# Table of crystals of two elements with cohesive energies

The numbers below are calculated, not measured: cohesive energies for 10 crystals of two elements, obtained with RPA@HF in VASP. The crystal structures were relaxed beforehand with r2SCAN+D3(BJ), not with the method used for these values. The mean atomic mass is listed for reference. It is fixed by the composition, not computed.

| crystal | structure | mean atomic mass (u) | cohesive energy (eV/atom) |
|---|---|---|---|
| InSe | R3m | 96.9 | 2.883 |
| SiSe2 | CdI2 type | 62.0 | 3.251 |
| GeS2 | P4_2/nmc | 45.6 | 3.309 |
| GeO2 | CdI2 type | 34.9 | 4.328 |
| SiS2 | P4_2/nmc | 30.7 | 3.923 |
| SiS2 | CdI2 type | 30.7 | 3.817 |
| CS2 | rutile | 25.4 | 3.697 |
| SO2 | Aea2 | 21.4 | 3.328 |
| SiO2 | CdI2 type | 20.0 | 5.742 |
| CO2 | rutile | 14.7 | 5.196 |

There is a general tendency for the cohesive energy to be lower when the mean atomic mass is higher, but it is a tendency, not a strict rule. GeO2 and SO2 go against the trend. The mean atomic mass is higher for GeO2 (34.9 u versus 21.4 u), but the cohesive energy of GeO2 (4.328 eV/atom) is higher than that of SO2 (3.328 eV/atom).